## Computed product of resistivity and mean free path and maximum zone-centre phonon frequency without LO shift for a set of crystals that contain antimony

The product of resistivity and mean free path and maximum zone-centre phonon frequency without LO shift shown for these 6 crystals that contain antimony are calculated values, obtained with r2SCAN in the unnamed plane-wave code.

| crystal | resistivity × mean free path (×10⁻¹⁶ Ω m²) | max. phonon at Γ, no LO shift (cm⁻¹) |
|---|---|---|
| ScSb (rock salt) | 50.116 | 209 |
| CuPd2Sb (P3m1) | 14.016 | 221 |
| InAu2Sb (P-6m2) | 13.227 | 156 |
| CuAgSb2 (P-3m1) | 10.966 | 171 |
| Mg2Sb (antifluorite) | 9.510 | 183 |
| AgSb (WC type) | 9.015 | 117 |

No other crystal in the table reaches the maximum zone-centre phonon frequency without LO shift of CuPd2Sb, 221 cm⁻¹, and none falls below that of AgSb, 117 cm⁻¹. As a rule, though not without exceptions, the product of resistivity and mean free path is larger where the maximum zone-centre phonon frequency without LO shift is higher. The rule does not hold for every pair. Mg2Sb has a higher maximum zone-centre phonon frequency without LO shift than InAu2Sb (183 cm⁻¹ against 156 cm⁻¹), yet a smaller product of resistivity and mean free path (9.510 ×10⁻¹⁶ Ω m² against 13.227 ×10⁻¹⁶ Ω m²).